**Calculated Debye temperature and elastic constant C13 of crystals of two elements**

The table below lists the Debye temperature and elastic constant C13 of 15 crystals of two elements, calculated with MACE-MPA-0 in MACE.

```
crystal            elastic Debye temperature (K)  C13 (GPa)
IrRu7 (P-6m2)                                548        205
LuAl5 (P6/mmm)                               291         51
RhRu3 (P-6m2)                                547        188
AgMo (R-3m)                                  208         83
Lu2O3 (P-3m1)                                330        107
Ga3Ag2 (P-3m1)                               104         51
La2P (I4/mmm)                                259         43
B6Sb (R-3m)                                  686         85
AcN (wurtzite)                               146         61
InAs (wurtzite)                              220         29
FeNi2 (CdI2 type)                            467        108
Zr3C (R-3c)                                  327         91
Ta2P3 (P-6m2)                                357        107
InPd5 (P-62m)                                263         97
PtBi (NiAs type)                             162         73
```

- Of all entries, B6Sb shows the highest Debye temperature and Ga3Ag2 the lowest, with values of 686 K and 104 K.
- In general, a higher elastic constant C13 goes with a higher Debye temperature, although the trend is not strict.
- One counterexample is AgMo, whose elastic constant C13 of 83 GPa is higher than that of LuAl5 (51 GPa). Its Debye temperature of 208 K is nevertheless lower than the 291 K found for LuAl5.